**Crystals that contain tellurium: computed density, mean nearest-neighbour distance, minimum direct gap and shear modulus**

The following table holds the density, mean nearest-neighbour distance, minimum direct gap and shear modulus of 11 crystals that contain tellurium. All values come from calculations with r2SCAN+D3(BJ) in the unnamed plane-wave code.

```
crystal	density (g/cm³)	mean nearest-neighbour distance (Å)	minimum direct gap (eV)	shear modulus (GPa)
PTeH2C8F3 (P-1)	2.598	1.362	1.3	5.2
Cd3TeS2 (I-4m2)	5.241	2.594	1.0	15.0
BiTeS2 (C2)	5.552	2.576	0.9	8.4
W4TeS7 (P3m1)	8.018	2.434	0.9	43.7
Ga2TeSe (R3m)	5.249	2.495	0.9	18.3
Zn2Cd4TeS5 (P3m1)	4.905	2.452	0.7	19.6
WTeSe (P-6m2)	9.452	2.627	0.6	36.8
InSbTeSe2 (R3m)	6.218	2.834	0.6	16.1
Bi4TeSe5 (Cm)	7.428	2.910	0.6	17.1
WMoTe2Se2 (P-6m2)	8.399	2.627	0.4	35.6
BiAsTe3 (C2/m)	6.917	2.906	0.3	17.8
```

The density and the shear modulus tend to move together: where the density is higher, the shear modulus is usually higher too. A case that does not fit is the comparison of InSbTeSe2 (density 6.218 g/cm³, shear modulus 16.1 GPa) with Zn2Cd4TeS5 (density 4.905 g/cm³, shear modulus 19.6 GPa), where the higher density is accompanied by a lower shear modulus. Averaging over the 3 crystals that contain tungsten, we obtain a shear modulus of 38.7 GPa. The remaining crystals average 14.7 GPa. W4TeS7 has the highest shear modulus in the table (43.7 GPa), and PTeH2C8F3 has the lowest shear modulus (5.2 GPa).